# Results for crystals of space group Pm that contain oxygen: band gap and effective hole mass

This table holds calculated band gap and effective hole mass for 7 crystals of space group Pm that contain oxygen. The method was PBEsol, run in CP2K. Relaxation of the structures was done first, with PBE.

```
crystal	band gap (eV)	hole mass (mₑ)
ZrHfSi2O8	4.1	2.5
HfSi2GeO8	1.9	1.6
TiSi2SnO8	1.4	1.6
Ta3VO10	0.9	2.1
Ta3SbO10	0.8	2.1
Si2GePbO8	0.8	4.2
Li5In3O4	0.3	0.7
```

The band gap ranges from 0.3 eV for Li5In3O4 to 4.1 eV for ZrHfSi2O8. The band gap and the effective hole mass are not clearly related here. Whether all of these crystals can be made is not shown by such calculations. Some have never been more than hypothetical.